Volume per atom, formation energy and net spin moment per atom of crystals that contain manganese

Listed below are the volume per atom, formation energy and net spin moment per atom of 15 crystals that contain manganese, as calculated with PBE+U in VASP. The column with the mean atomic mass needs no calculation, since the formula alone determines it.

| crystal | structure | volume per atom (Å³) | formation energy (eV/atom) | net moment per atom (μB) | mean atomic mass (u) |
|---|---|---|---|---|---|
| BaMnF5 | P2_12_12_1 | 15.9 | -3.45 | 0.571 | 41.04 |
| Li2TiMnF8 | I-4 | 10.8 | -3.33 | 0.417 | 22.39 |
| Sr2Ti2MnO7 | P-42_1m | 16.4 | -3.25 | 0.000 | 36.49 |
| Li2MnFeF7 | Imm2 | 13.2 | -2.88 | 0.000 | 23.42 |
| RbLaMnO3 | C2/m | 17.8 | -2.54 | 0.000 | 54.55 |
| BaMnCrO4 | Pmn2_1 | 14.3 | -2.49 | 0.000 | 44.04 |
| K2La2Mn3O10 | I4/mmm | 12.9 | -2.49 | 0.529 | 40.05 |
| LaMnSO6 | C2/c | 12.2 | -2.27 | 0.444 | 35.77 |
| Na2MnGeO4 | Pc | 14.5 | -2.12 | 0.625 | 29.69 |
| MnCu2F8 | P2_1/c | 12.2 | -2.09 | 0.455 | 30.36 |
| Li3Mn2AgO6 | C2/m | 9.8 | -1.85 | 0.000 | 27.88 |
| Mn3Cu2BiO8 | P31c | 12.4 | -1.58 | 0.714 | 44.92 |
| MnPtPbO4 | Pbam | 14.4 | -1.39 | 0.000 | 74.46 |
| LiMnNi4O8 | I-4m2 | 10.2 | -1.29 | 0.571 | 30.33 |
| MnAu4WO6 | P-1 | 16.9 | -1.14 | 0.218 | 93.55 |

Na2MnGeO4 and MnPtPbO4 have nearly the same volume per atom (14.5 Å³ and 14.4 Å³), but clearly different values of the net spin moment per atom: 0.625 μB and 0.000 μB. If you sort the crystals by volume per atom, the net spin moment per atom does not rise or fall in any clear pattern.